This table holds 9 crystals that contain nitrogen. Its columns give the bulk modulus, formation energy and elastic constant C33. All values came from PBEsol calculations in the unnamed code.

```
crystal       structure  bulk modulus (GPa)  formation energy (eV/atom)  C33 (GPa)
WMoN2                R3                 397                       -0.50        823
ZrMoN2             P312                 306                       -1.07        719
Ta2VN3              P-6                 306                       -1.24        669
ZrHfNbN3           P3m1                 292                       -1.67        452
TaNbN              P3m1                 270                       -0.95        447
Hf4CN2            I-4m2                 229                       -1.37        443
Si3N4              P31c                 227                       -1.22        441
Al4GaN5             I-4                 198                       -1.28        283
Y3ScIn4B4N12       P3m1                  86                       -0.47         92
```

Bulk modulus and elastic constant C33 tended to rise together. A higher bulk modulus usually came with a higher elastic constant C33. WMoN2 had the highest bulk modulus in the table, 397 GPa. Y3ScIn4B4N12 had the lowest, 86 GPa.